**Calculated work function, band gap, density of states near the Fermi level and mean nearest-neighbour distance for films with (11-20) faces**

The table below gives the work function, band gap, density of states near the Fermi level and mean nearest-neighbour distance for 9 films with (11-20) faces. All numbers come from WC calculations run in SIESTA.

\begin{tabular}{lrrrrrr}
\hline
crystal & crystal structure & film & work function (eV) & band gap (eV) & DOS within 0.2 eV of the Fermi level (states/eV per atom) & mean nearest-neighbour distance (Å) \\
\hline
CuBi(11-20) & NiAs type & 11.1 Å & 4.252 & 0.00 & 0.48 & 2.665 \\
MnBi(11-20) & NiAs type & 8.4 Å & 4.118 & 0.00 & 0.53 & 2.805 \\
NiRu(11-20) & R-3m & 7.9 Å & 4.268 & 0.00 & 1.84 & 2.466 \\
Bi(11-20) & R-3m & 13.7 Å & 3.947 & 0.00 & 0.32 & 3.052 \\
Al2NiAg(11-20) & R-3m & 5.6 Å & 4.100 & 0.00 & 0.54 & 2.487 \\
Si2GeC(11-20) & P3m1 & 5.1 Å & 4.854 & 0.00 & 0.53 & 2.008 \\
MgGeSb2(11-20) & P3m1 & 6.6 Å & 4.748 & 0.00 & 0.75 & 2.681 \\
Si3C(11-20) & R3m & 6.6 Å & 4.708 & 0.00 & 0.33 & 2.001 \\
LuScBiSb(11-20) & R3m & 6.4 Å & 3.880 & 0.00 & 0.54 & 2.912 \\
\hline
\end{tabular}

Among these crystals, the mean nearest-neighbour distance is largest for Bi(11-20), with 3.052 Å. It is smallest for Si3C(11-20), with 2.001 Å. The work function and the mean nearest-neighbour distance seem to move in opposite directions. There may be exceptions to this. The trend does not hold for MgGeSb2(11-20) and NiRu(11-20). MgGeSb2(11-20) has a work function of 4.748 eV, while NiRu(11-20) has 4.268 eV. However, MgGeSb2(11-20) has a mean nearest-neighbour distance of 2.681 Å, which is larger than the 2.466 Å of NiRu(11-20).